## Lattice parameter c and density for a set of crystals of space group P4/nmm that contain arsenic

The table lists the lattice parameter c and density of 7 crystals of space group P4/nmm that contain arsenic, all calculated with LAK in VASP.

| crystal | c (Å) | density (g/cm³) |
|---|---|---|
| NiPtAs | 6.11 | 12.30 |
| NiIrAs | 6.15 | 13.15 |
| NaZnAs | 7.02 | 4.40 |
| NiRhAs | 6.19 | 9.58 |
| BaZnAsF | 9.69 | 5.55 |
| NaMgAs | 7.15 | 2.93 |
| KMgAs | 7.77 | 2.86 |

Crystals with a higher density mostly had a smaller lattice parameter c. BaZnAsF and NaMgAs went against this. With a density of 5.55 g/cm³, BaZnAsF exceeded NaMgAs, at 2.93 g/cm³, yet the lattice parameter c of BaZnAsF was 9.69 Å and thus larger than the 7.15 Å of NaMgAs. The calculated density was highest for NiIrAs (13.15 g/cm³) and lowest for KMgAs (2.86 g/cm³). The 3 crystals that contain nickel had a mean density of 11.68 g/cm³, the others one of 3.94 g/cm³.